Computed width of the top valence band, c/a ratio and shortest interatomic distance of selected crystals of two elements

The table lists the width of the top valence band, c/a ratio and shortest interatomic distance of 8 crystals of two elements, calculated with PBEsol in the unnamed code.

| crystal | structure | top valence band width (eV) | c/a | shortest distance (Å) |
|---|---|---|---|---|
| Be3N2 | P6_3/mmc | 1.75 | 3.42 | 1.638 |
| WSe2 | P6_3/mmc | 1.64 | 3.84 | 2.511 |
| CdSe | wurtzite | 1.75 | 1.63 | 2.633 |
| BeS | P4/nmm | 2.63 | 1.63 | 2.113 |
| HgS | P3_221 | 0.97 | 2.27 | 2.386 |
| HfO2 | P4_2/nmc | 1.02 | 1.45 | 2.063 |
| AlN | P6_3/mmc | 2.73 | 1.25 | 1.906 |
| HfS2 | CdI2 type | 2.39 | 1.57 | 2.516 |

In this table, the shortest interatomic distance and the width of the top valence band show no clear relation. The shortest interatomic distance ranges from 1.638 Å for Be3N2 to 2.633 Å for CdSe. With a shortest interatomic distance of 2.511 Å, WSe2 is very close to HfS2 (2.516 Å), but its width of the top valence band of 1.64 eV differs clearly from the 2.39 eV of HfS2.